Below are density, mean nearest-neighbour distance and formation energy of 11 crystals of space group P6_3/mmc, calculated with PBE using VASP. Mean atomic masses are from the formulas, not from the runs.

| crystal | density (g/cm³) | mean atomic mass (u) | mean nearest-neighbour distance (Å) | formation energy (eV/atom) |
|---|---|---|---|---|
| GaIr3 | 18.37 | 161.6 | 2.7122 | −0.03 |
| KAu2 | 10.14 | 144.3 | 3.0603 | −0.30 |
| Cs2Se | 4.36 | 114.9 | 3.6922 | −1.01 |
| Ag3As | 9.11 | 99.6 | 2.9369 | 0.08 |
| Mn3Ir | 12.69 | 89.3 | 2.4597 | −0.17 |
| MoAs | 8.66 | 85.4 | 2.5614 | −0.21 |
| Pd2Si | 9.24 | 80.3 | 2.5489 | −0.50 |
| BaZrS3 | 4.15 | 64.9 | 2.7451 | −1.77 |
| Ti2Ga | 5.66 | 55.2 | 2.6539 | −0.40 |
| YAlCo3Si | 6.28 | 53.5 | 2.4566 | −0.55 |
| Ti2Mo2SiC3 | 6.25 | 44.0 | 2.2000 | −0.44 |

A higher formation energy usually goes with a higher density. Compare Ag3As and KAu2: the formation energy of Ag3As is higher (0.08 eV/atom against −0.30 eV/atom), while its density is lower (9.11 g/cm³ against 10.14 g/cm³). At 0.08 eV/atom, the formation energy of Ag3As is the highest here. The formation energy of BaZrS3, −1.77 eV/atom, is the lowest.

Expect slightly too large volumes from PBE, and correspondingly slightly low densities.